### Maximum gap near the Fermi level and maximum atomic spin moment of point defects in crystals that contain titanium

For each of 7 point defects in crystals that contain titanium, we calculated the maximum gap near the Fermi level and maximum atomic spin moment with mBJ, using VASP 6.6.1. The atomic positions and cell shapes had already been relaxed with r2SCAN, not with the method used for these calculations.

| crystal | crystal structure | defect | max. gap near the Fermi level (eV) | max. spin moment of an atom (μB) |
|---|---|---|---|---|
| MgTiN2 | Pnma | 12.5% V | 1.114 | 0.841 |
| TiPN3 | Amm2 | V-doped, cell of 30 atoms | 1.482 | 0.809 |
| Zr2HfTiO8 | I-42m | Zr vacancy, cell of 23 atoms | 1.255 | 0.756 |
| Sr2ZrTiO6 | I4/m | 16.7% N | 1.284 | 0.705 |
| TiSi4C5 | Cm | P-doped, cell of 30 atoms | 1.894 | 0.239 |
| KLaTi2O6 | P4/mmm | Hf-doped, cell of 40 atoms | 2.583 | 0.123 |
| Ti5SiN8 | I-4 | Al-doped, cell of 28 atoms | 1.571 | 0.091 |

- On the whole, the larger the maximum atomic spin moment, the smaller the maximum gap near the Fermi level.
- Compare V-doped TiPN3 and the Zr vacancy in Zr2HfTiO8. The maximum atomic spin moment of V-doped TiPN3 (0.809 μB) is larger than that of the Zr vacancy in Zr2HfTiO8 (0.756 μB), but the maximum gap near the Fermi level of V-doped TiPN3 (1.482 eV) is larger than that of the Zr vacancy in Zr2HfTiO8 (1.255 eV).
- Al-doped Ti5SiN8 and MgTiN2 with 12.5% V mark the lower and upper limits of the maximum atomic spin moment, with 0.091 μB and 0.841 μB respectively.